The following table summarizes calculated band gap and mean nearest-neighbour distance for 14 crystals that contain silicon. The calculations employed MS2 as implemented in GPAW 26.7.0.

\begin{tabular}{lrrr}
\hline
crystal & structure & band gap (eV) & mean nearest-neighbour distance (Å) \\
\hline
Si5Ge3C4 & Pm & 0.00 & 1.9254 \\
HfPtSi & half-Heusler & 1.33 & 2.6172 \\
SiGe5 & P3m1 & 0.73 & 2.4281 \\
RuSi2 & fluorite & 0.00 & 2.4488 \\
Si5Sn & P3m1 & 0.37 & 2.3843 \\
SiGe & NiAs type & 0.00 & 2.5984 \\
TiTaSi & half-Heusler & 0.00 & 2.6487 \\
NbRhSi & half-Heusler & 0.64 & 2.5401 \\
Si3N4 & Fd-3m & 3.81 & 1.8093 \\
Si4GeC3 & P-43m & 0.00 & 1.9987 \\
Hf2CoNi2Si4 & Imm2 & 0.00 & 2.3836 \\
SiSn & P-6m2 & 0.56 & 2.4810 \\
WSi2 & I4/mmm & 0.00 & 2.5997 \\
Si3Sn & P-4m2 & 0.61 & 2.4342 \\
\hline
\end{tabular}

The mean nearest-neighbour distance and the band gap do not appear to be correlated in any systematic way for these crystals.